### Table of work function and density of states near the Fermi level for films that contain boron

Each row holds one of 11 films that contain boron. The columns give work function and density of states near the Fermi level. The values come from calculations with PBEsol in SIESTA.

| crystal | crystal structure | film | work function (eV) | DOS within 0.2 eV of the Fermi level (states/eV per atom) |
|---|---|---|---|---|
| CoReB(100) | Pnma | 8.3 Å | 5.19 | 0.85 |
| CrB(001) | – | 9 Å, Cr at the surface | 4.74 | 0.74 |
| CuRuBC(010) | Amm2 | 7.0 Å | 4.81 | 0.69 |
| FeB(001) | Pnma | 9.9 Å | 4.74 | 0.66 |
| FeCoB2(100) | Pmn2_1 | 4.5 Å | 5.08 | 0.63 |
| Mn2GaB(010) | Pmn2_1 | 6.5 Å | 4.27 | 0.55 |
| FeB4(010) | Pnnm | 5.3 Å | 5.90 | 0.43 |
| Lu2ZrB6(11-20) | – | 10 Å, Zr at the surface | 3.62 | 0.42 |
| LuB2(11-20) | – | 10 Å, Lu at the surface | 3.16 | 0.41 |
| Y2Sc3B5C5(11-20) | – | 7 Å, Y at the surface | 2.23 | 0.36 |
| Al3Cd2B10(11-20) | – | 8 Å, Cd at the surface | 4.25 | 0.23 |

- The work function ranges from 2.23 eV for Y2Sc3B5C5(11-20) to 5.90 eV for FeB4(010).
- In most pairs of crystals, the one with the larger work function also has the higher density of states near the Fermi level.
- Compare FeB4(010) with CrB(001). The work function of FeB4(010) is larger: 5.90 eV against 4.74 eV. The density of states near the Fermi level of FeB4(010) is lower: 0.43 states/eV per atom against 0.74 states/eV per atom.